### Table of band gaps: crystals that contain titanium

The table lists band gaps for 6 crystals that contain titanium, calculated with r2SCAN+D4 in the unnamed plane-wave code. Mean atomic mass comes from the formula, not from the calculations.

| crystal | structure | band gap (eV) | mean atomic mass (u) |
|---|---|---|---|
| TiAl3 | I4/mmm | 0.0 | 32.2 |
| TiGe2 | Fddd | 0.0 | 64.4 |
| TiBr3 | P-1 | 0.5 | 71.9 |
| TiO2 | I4_1/amd | 2.5 | 26.6 |
| TiO2 | Pbca | 2.7 | 26.6 |
| TiO2 | C2/m | 3.2 | 26.6 |

The 3 crystals that contain oxygen have a mean band gap of 2.8 eV. The others average 0.2 eV. A higher mean atomic mass tends to go with a smaller band gap. Compare TiBr3 with TiAl3. With 71.9 u, TiBr3 has the higher mean atomic mass (against 32.2 u), yet its band gap of 0.5 eV is larger than the 0.0 eV of TiAl3.